**Table of mean nearest-neighbour distance and density for crystals of space group P-6m2**

Using CP2K and rev-vdW-DF2, we calculated the mean nearest-neighbour distance and density for 12 crystals of space group P-6m2, and the table shows the results. The mean atomic mass is not a calculated result. It follows directly from each crystal's formula.

| crystal | mean nearest-neighbour distance (Å) | mean atomic mass (u) | density (g/cm³) |
|---|---|---|---|
| AlBN2 | 1.66 | 16.45 | 2.20 |
| TiSiC2 | 1.91 | 24.99 | 3.61 |
| Ga2PN | 2.12 | 46.11 | 4.24 |
| SiGe2C | 2.15 | 46.34 | 3.55 |
| WPF | 2.41 | 77.94 | 8.62 |
| ReWSe2S2 | 2.49 | 98.69 | 8.64 |
| WAsF | 2.49 | 92.59 | 9.67 |
| W3MoSe8 | 2.55 | 106.60 | 8.40 |
| WTeS | 2.60 | 114.50 | 8.70 |
| WSbF | 2.60 | 108.20 | 9.83 |
| TaTlSe4 | 2.74 | 116.87 | 7.94 |
| NbWTe4 | 2.79 | 131.19 | 8.04 |

Of all the crystals here, NbWTe4 has the largest mean nearest-neighbour distance (2.79 Å) and AlBN2 the smallest (1.66 Å). There is a clear tendency here for a higher mean atomic mass to come with a larger mean nearest-neighbour distance.